The table below lists the formation energy, density and maximum zone-centre phonon frequency without LO shift of 7 crystals of three elements, calculated with PET-OMAD-S in UPET 0.3.1.

```
crystal,structure,formation energy (eV/atom),density (g/cm³),"max. phonon at Γ, no LO shift (cm⁻¹)"
In3Ag3Sn2,Pmm2,0.056,8.428,149.9
ZrNbV4,Cm,0.022,7.028,320.7
LiMgP,half-Heusler,-0.767,1.944,342.5
MgPbS2,I4/mcm,-0.864,5.805,348.8
BaNaAl8,Cmmm,-0.057,2.828,356.0
Sr2Mg5Pt5,Amm2,-0.627,8.841,382.2
Nb3CN2,Pmmn,-1.021,8.227,647.9
```

The formation energy ranges from −1.021 eV/atom for Nb3CN2 to 0.056 eV/atom for In3Ag3Sn2. The maximum zone-centre phonon frequency without LO shift and the formation energy largely move against each other, and a lower formation energy is found mostly among the crystals whose maximum zone-centre phonon frequency without LO shift is higher. Among the crystals that break the pattern are BaNaAl8 and LiMgP, where a higher maximum zone-centre phonon frequency without LO shift for BaNaAl8 (356.0 cm⁻¹ against 342.5 cm⁻¹) goes with a higher formation energy (−0.057 eV/atom against −0.767 eV/atom). The 3 crystals that contain magnesium have a mean formation energy of −0.753 eV/atom, while the remaining ones average −0.250 eV/atom.